Densities for crystals with the zinc-blende structure

The table lists densities for 12 crystals with the zinc-blende structure, calculated with BLYP+D3(BJ) in the unnamed plane-wave code. The mean atomic mass is not a calculated result. It follows from the formula.

| crystal | density (g/cm³) | mean atomic mass (u) |
|---|---|---|
| HfN | 10.92 | 96.25 |
| HgSe | 7.79 | 139.78 |
| HgTe | 7.70 | 164.09 |
| HgS | 7.32 | 116.33 |
| CuI | 5.92 | 95.22 |
| CdTe | 5.77 | 120.00 |
| GaSb | 5.52 | 95.74 |
| BAs | 5.25 | 42.87 |
| CdS | 4.76 | 72.23 |
| GaP | 4.13 | 50.35 |
| AlAs | 3.77 | 50.95 |
| AlN | 3.29 | 20.49 |

A higher mean atomic mass tends to go with a higher density. Compare HgTe with HfN. With 164.09 u, HgTe has the higher mean atomic mass (against 96.25 u), yet its density of 7.70 g/cm³ is lower than the 10.92 g/cm³ of HfN. More room per atom makes HgTe the less dense crystal: 35.4 Å³, against 14.6 Å³ for HfN. That more than offsets its heavier atoms. The mean atomic mass of HfN (96.25 u) is close to that of GaSb (95.74 u). Their densities, 10.92 g/cm³ and 5.52 g/cm³, are not.